### Degree of spin polarisation near the Fermi level, Fermi velocity, net spin moment per atom and density of states near the Fermi level of crystals of space group Pmmm

Listed: degree of spin polarisation near the Fermi level, Fermi velocity, net spin moment per atom and density of states near the Fermi level of 14 crystals of space group Pmmm, computed with LDA in SIESTA. Structures were relaxed beforehand with PBEsol, not with the method used here.

| crystal | degree of spin polarisation (%) | mean Fermi velocity (×10⁵ m/s) | net moment per atom (μB) | DOS within 0.2 eV of the Fermi level (states/eV per atom) |
|---|---|---|---|---|
| Fe2CoPt | 40 | 2.8 | 1.771 | 1.16 |
| FeNi2Pt | 52 | 2.6 | 1.063 | 1.11 |
| TiMnGa2 | 14 | 3.2 | 0.558 | 0.73 |
| FeCoNi2 | 60 | 2.6 | 1.350 | 1.00 |
| Fe2PdPt | 47 | 4.3 | 1.613 | 0.66 |
| MnAlNiIr | 1 | 3.7 | 1.057 | 0.51 |
| AlCo2Ni | 61 | 2.0 | 0.605 | 1.30 |
| MnAlNiAu | 73 | 2.1 | 0.824 | 0.83 |
| Co2PdPt | 67 | 3.0 | 1.068 | 1.23 |
| TiAlCoIr | 1 | 2.8 | 0.112 | 0.72 |
| Fe2CoPd | 63 | 2.7 | 1.806 | 1.06 |
| Ni3Pd | 79 | 2.2 | 0.551 | 1.70 |
| Fe2NiPt | 40 | 3.9 | 1.579 | 0.66 |
| MnAlNiRh | 6 | 4.3 | 1.080 | 0.42 |

A higher degree of spin polarisation near the Fermi level mostly goes with a higher density of states near the Fermi level here. Against this trend, the density of states near the Fermi level of MnAlNiAu (0.83 states/eV per atom) is lower than that of Fe2CoPt (1.16 states/eV per atom), even though the degree of spin polarisation near the Fermi level of MnAlNiAu (73 %) is higher than that of Fe2CoPt (40 %). The 4 crystals that contain palladium have a mean degree of spin polarisation near the Fermi level of 64 %, the others a mean of 35 %.